The table below holds 7 crystals that contain bromine. Its columns give the volume per atom, band gap and formation energy. The values come from calculations with WC in GPAW 26.7.0. The mean atomic mass is not a calculated result. It follows directly from the formula.

| crystal | structure | volume per atom (Å³) | band gap (eV) | formation energy (eV/atom) | mean atomic mass (u) |
|---|---|---|---|---|---|
| PdSnBr6 | R-3 | 27.844 | 0.00 | -0.5568 | 88 |
| LiBiBr6 | R-3 | 28.794 | 0.00 | -0.7064 | 87 |
| Sc3C2Br | P-3m1 | 15.324 | 0.45 | -0.9896 | 40 |
| Rb2InAuBr6 | Fm-3m | 32.372 | 0.00 | -1.1395 | 96 |
| K2Na2Br2O | I4/mmm | 27.772 | 1.22 | -1.4515 | 43 |
| Na4Br2O | I4/mmm | 21.604 | 2.01 | -1.5012 | 38 |
| K4Br2O | I4/mmm | 30.912 | 1.12 | -1.5324 | 47 |

The formation energy is highest for PdSnBr6 (-0.5568 eV/atom). It is lowest for K4Br2O (-1.5324 eV/atom). Look at the band gap and the formation energy side by side. Where the band gap is larger, the formation energy is mostly lower. Compare Sc3C2Br with Rb2InAuBr6. The band gap of Sc3C2Br is larger, 0.45 eV against 0.00 eV. But the formation energy of Sc3C2Br is higher, -0.9896 eV/atom against -1.1395 eV/atom.